Band gap on the k-point mesh, formation energy and net spin moment per atom, crystals that contain manganese

Band gap on the k-point mesh, formation energy and net spin moment per atom of 9 crystals that contain manganese, from PBE+U calculations in VASP. Gaps under 0.1 eV are given as zero.

| crystal | structure | gap on the k-point mesh (eV) | formation energy (eV/atom) | net moment per atom (μB) |
|---|---|---|---|---|
| Mn2Se3O8 | C2/c | 2.99 | -1.553 | 0.00 |
| Mg4MnO6 | R-3c | 2.59 | -2.553 | 0.00 |
| SrLiMnF6 | Cc | 1.79 | -3.382 | 0.44 |
| MnSnPbO5 | C2/m | 0.79 | -1.604 | 0.38 |
| Nb2MnInO8 | C2/c | 0.79 | -2.606 | 0.33 |
| Sr4Mn6WO16 | I-4m2 | 0.00 | -2.348 | 0.89 |
| SrMn4Cu3O12 | Im-3 | 0.00 | -1.712 | 0.75 |
| Mn2FeBi3O9 | C2/m | 0.00 | -1.730 | 0.87 |
| VMn2MoO8 | C2/m | 0.00 | -2.125 | 0.75 |

For the 3 crystals that contain strontium, the mean net spin moment per atom is 0.69 μB, compared with 0.39 μB for the rest. Where band gap on the k-point mesh is larger, net spin moment per atom is mostly smaller. Against the trend, SrLiMnF6 has a larger band gap on the k-point mesh than Nb2MnInO8, 1.79 eV against 0.79 eV, while its net spin moment per atom of 0.44 μB is larger than the 0.33 μB of Nb2MnInO8.